# Computed electron–phonon coupling constant, volume per atom and density for crystals that contain gold

Calculations with r2SCAN, performed in the unnamed code, provide the electron–phonon coupling constant, volume per atom and density of the 7 crystals that contain gold shown below. The chemical formula fixes the mean atomic mass, so this quantity requires no calculation.

| crystal | electron–phonon coupling λ | mean atomic mass (u) | volume per atom (Å³) | density (g/cm³) |
|---|---|---|---|---|
| ZrAu (P4/nmm) | 0.27 | 144.10 | 19.921 | 12.011 |
| AlGaAu (half-Heusler) | 0.44 | 97.89 | 18.277 | 8.894 |
| Nb3Au (Cmmm) | 0.52 | 118.92 | 17.712 | 11.149 |
| Au3Pd (Pmm2) | 0.14 | 174.33 | 16.870 | 17.159 |
| TiAu (P4/nmm) | 0.25 | 122.42 | 16.828 | 12.080 |
| CuAu3 (Pmm2) | 0.31 | 163.61 | 16.261 | 16.708 |
| InCu4Au (F-43m) | 0.42 | 94.33 | 14.027 | 11.167 |

As a rule, though with some exceptions, the density is lower for crystals whose electron–phonon coupling constant is larger. Compared with AlGaAu, Nb3Au has a larger electron–phonon coupling constant (0.52 versus 0.44) but a higher density (11.149 g/cm³ versus 8.894 g/cm³), contrary to the general pattern. The largest electron–phonon coupling constant belongs to Nb3Au (0.52), the smallest to Au3Pd (0.14).